**Comparison of crystals that contain tantalum by basal-plane product of resistivity and mean free path and maximum zone-centre phonon frequency without LO shift**

For 17 crystals that contain tantalum, the basal-plane product of resistivity and mean free path and maximum zone-centre phonon frequency without LO shift given below were calculated with PBE in VASP 6.6.1.

```
crystal  structure  basal-plane product of resistivity and mean free path (×10⁻¹⁶ Ω m²)  max. phonon at Γ, no LO shift (cm⁻¹)
TaNbC         P3m1                                                                 26.8                                 629.6
TaAs2       I4/mmm                                                                  7.5                                 207.7
TaAl        P4/mmm                                                                 15.7                                 295.8
TiTaCo2     P4/mmm                                                                  8.2                                 271.4
TaNbC2        R-3m                                                                  7.5                                 653.8
TaN      NiAs type                                                                 37.0                                 650.0
HfTa2C3      P-3m1                                                                 10.5                                 643.5
TiTaAl2     I4/mmm                                                                 10.7                                 313.7
TiTaSi2       R-3m                                                                 11.4                                 379.7
TaAlCo2     P4/mmm                                                                  8.6                                 334.8
TaNbN         P3m1                                                                 10.6                                 533.8
TaNbSi        P3m1                                                                 12.0                                 414.0
TaGa3       I4/mmm                                                                 34.7                                 214.5
TiTaAl2     P4/mmm                                                                  9.8                                 304.2
TaNi2Ru     P4/mmm                                                                 13.1                                 251.9
TaNbB2        R-3m                                                                 19.8                                 683.7
ZrTaGe2       R-3m                                                                 15.3                                 242.8
```

No consistent trend links the maximum zone-centre phonon frequency without LO shift to the basal-plane product of resistivity and mean free path here.